This table covers 15 films with (010) faces. Listed are mean nearest-neighbour distance and surface energy, calculated at the EAM level with LAMMPS 22 Jul 2025.

| crystal | crystal structure | film | mean nearest-neighbour distance (Å) | surface energy (J/m²) |
|---|---|---|---|---|
| Fe3Co2(010) | Fmmm | 4.0 Å | 2.43 | 1.725 |
| Fe3Co(010) | Cmmm | 4.0 Å | 2.44 | 1.613 |
| Fe6Co5Ni(010) | Cmmm | 17.8 Å | 2.44 | 1.740 |
| CoNiCu(010) | Imm2 | 3.5 Å | 2.49 | 1.857 |
| NiCu2(010) | Immm | 8.8 Å | 2.51 | 2.455 |
| FeNiPd(010) | Imm2 | 5.3 Å | 2.54 | 1.702 |
| FeMo(010) | Cmme | 6.3 Å | 2.54 | 1.733 |
| TiAl2CoPt2(010) | Amm2 | 5.8 Å | 2.65 | 1.666 |
| ReW3(010) | Immm | 8.9 Å | 2.67 | 2.295 |
| Ta3WMo2(010) | Amm2 | 4.8 Å | 2.72 | 2.517 |
| Ta2W(010) | Fmmm | 4.6 Å | 2.74 | 2.143 |
| TaMo(010) | Cmmm | 9.3 Å | 2.74 | 2.153 |
| TiAl2(010) | Cmmm | 6.1 Å | 2.79 | 1.085 |
| Al3Ag(010) | R-3m | 8.7 Å | 2.79 | 1.077 |
| TiTa(010) | Cmmm | 9.2 Å | 2.80 | 1.654 |

The data show no consistent pattern between surface energy and mean nearest-neighbour distance. Of all entries, Ta3WMo2(010) shows the highest surface energy and Al3Ag(010) the lowest: 2.517 J/m² against 1.077 J/m².